# Band gap and ionisation energy for a set of films that contain gallium

All entries are calculated values: the band gap and ionisation energy of 14 films that contain gallium, computed with LDA using VASP.

| crystal | crystal structure | film | band gap (eV) | ionisation energy (eV) |
|---|---|---|---|---|
| GaAgO2(11-20) | P3m1 | 7.7 Å | 0.789 | 6.2 |
| La2AlGaO6(11-20) | R-3 | 5.4 Å | 3.283 | 6.2 |
| AlGaPN(11-20) | P3m1 | 3.5 Å | 2.355 | 5.8 |
| Al2Ga2As3P(11-20) | R3m | 3.9 Å | 1.708 | 5.7 |
| GaAlP2(100) | P-4m2 | 17.3 Å | 0.930 | 5.6 |
| Ga3As2P(10-10) | – | 10 Å, P at the surface | 1.138 | 5.4 |
| Ga3AsP2(100) | I-4m2 | 7.7 Å | 0.910 | 5.3 |
| Al3GaSbAs3(010) | Cm | 8.1 Å | 0.869 | 5.3 |
| GaAs(10-10) | – | 10 Å, As at the surface | 0.953 | 5.1 |
| GaIn3Te4(100) | I-42m | 8.2 Å | 0.347 | 5.1 |
| Ga2Te3(010) | Cc | 14.2 Å | 0.423 | 5.1 |
| Sc3Ga2N5(100) | C2/m | 7.0 Å | 0.985 | 5.0 |
| Ga3SbAsP(100) | Imm2 | 10.1 Å | 0.340 | 4.8 |
| ScGaN2(11-20) | R-3m | 4.6 Å | 0.180 | 4.1 |

La2AlGaO6(11-20) and ScGaN2(11-20) mark the two ends of the band gap range, at 3.283 eV and 0.180 eV respectively. A higher ionisation energy is, for most entries, accompanied by a larger band gap. GaAgO2(11-20) and Sc3Ga2N5(100) run counter to this tendency. With 6.2 eV, GaAgO2(11-20) has a higher ionisation energy than Sc3Ga2N5(100) with 5.0 eV, but a smaller band gap: 0.789 eV compared with 0.985 eV. The tendency is also not followed by Al3GaSbAs3(010) relative to GaAs(10-10). The ionisation energy is higher for Al3GaSbAs3(010) (5.3 eV) than for GaAs(10-10) (5.1 eV), whereas the band gap is smaller for Al3GaSbAs3(010) (0.869 eV) than for GaAs(10-10) (0.953 eV). Averaged over the 5 crystals that contain aluminium, the band gap is 1.829 eV. For the remaining crystals the mean is 0.674 eV.